## Films that contain phosphorus, calculated surface energy, mean nearest-neighbour distance and ionisation energy

This memo covers 8 films that contain phosphorus. Their surface energy, mean nearest-neighbour distance and ionisation energy were calculated with VASP 6.6.1 using PBEsol, and the results are tabulated below.

| crystal | crystal structure | film | surface energy (J/m²) | mean nearest-neighbour distance (Å) | ionisation energy (eV) |
|---|---|---|---|---|---|
| Pb2P2S7(001) | C2 | 21.8 Å | 0.11 | 2.1700 | 5.77 |
| In3As2P(100) | I-4m2 | 4.3 Å | 0.49 | 2.5418 | 5.14 |
| GaIn2As2P(11-20) | P3m1 | 4.2 Å | 0.50 | 2.4537 | 5.25 |
| Ga3InAs2P2(010) | Cm | 4.0 Å | 0.58 | 2.3522 | 5.35 |
| In5As4P(11-20) | R3m | 6.4 Å | 0.60 | 2.6013 | 4.97 |
| Ca4SbPO(100) | I4mm | 4.5 Å | 0.71 | 2.4998 | 2.60 |
| Al2Ga2InP5(100) | I-4m2 | 7.8 Å | 0.86 | 2.3568 | 5.34 |
| Al4GaP5(100) | Imm2 | 7.7 Å | 0.97 | 2.3332 | 5.69 |

Crystals whose mean nearest-neighbour distance is larger mostly show a lower ionisation energy. This does not hold for every pair. In3As2P(100) has the larger mean nearest-neighbour distance (2.5418 Å against 2.4998 Å for Ca4SbPO(100)), yet its ionisation energy is higher: 5.14 eV against 2.60 eV. Of the crystals listed, Pb2P2S7(001) has the highest ionisation energy (5.77 eV) and Ca4SbPO(100) the lowest (2.60 eV).